For 11 crystals of space group R3m we calculated the effective hole mass and band gap with TPSS in VASP. The values are set out in the following table.

| crystal | hole mass (mₑ) | band gap (eV) |
|---|---|---|
| AlInAs2 | 0.116 | 0.608 |
| SnC | 0.144 | 0.575 |
| InBN2 | 0.269 | 0.653 |
| GaAlP2 | 0.272 | 1.656 |
| GeC | 0.364 | 1.886 |
| SiC | 0.611 | 1.925 |
| HfSi4GeN8 | 0.635 | 1.579 |
| Si2GeN4 | 0.864 | 2.684 |
| IrHS2 | 0.989 | 1.553 |
| ScAlO3 | 0.997 | 2.699 |
| AlBiO3 | 1.388 | 2.432 |

The effective hole mass ranges from 0.116 mₑ for AlInAs2 to 1.388 mₑ for AlBiO3. The data suggest that the effective hole mass is generally larger for crystals with a larger band gap. GeC and IrHS2 are an exception: the band gap of GeC is larger (1.886 eV against 1.553 eV), but its effective hole mass of 0.364 mₑ is smaller than that of IrHS2 (0.989 mₑ). Where a single element is exchanged for its heavier group neighbour, the effective hole mass goes down at each step (SiC 0.611 mₑ, GeC 0.364 mₑ, SnC 0.144 mₑ).